We calculated the band gaps of 8 crystals of three elements with MS2. The calculations used VASP. The table gives the results. The crystal structures were relaxed with PBE beforehand. Unlike the other columns, the mean atomic mass needs no calculation. The formula gives it.

| crystal | structure | mean atomic mass (u) | band gap (eV) |
|---|---|---|---|
| Hf5Ti5Nb2 | Pm | 110 | 0.00 |
| InCu3O2 | R-3m | 56 | 0.00 |
| HfVB4 | Immm | 45 | 0.00 |
| HfNbO4 | Pc | 56 | 0.00 |
| NbVO4 | I4_1md | 35 | 0.78 |
| Sc2GaN3 | Immm | 34 | 1.23 |
| GaAlP2 | R3m | 40 | 1.96 |
| AlGa4N5 | I-4m2 | 38 | 1.98 |

Crystals with a larger band gap tend to have a lower mean atomic mass. GaAlP2 and NbVO4 go against this trend. The band gap of GaAlP2 is larger (1.96 eV against 0.78 eV). Yet its mean atomic mass is higher: 40 u against 35 u. The mean band gap is 1.72 eV among the 3 crystals that contain gallium and 0.16 eV among the remaining ones.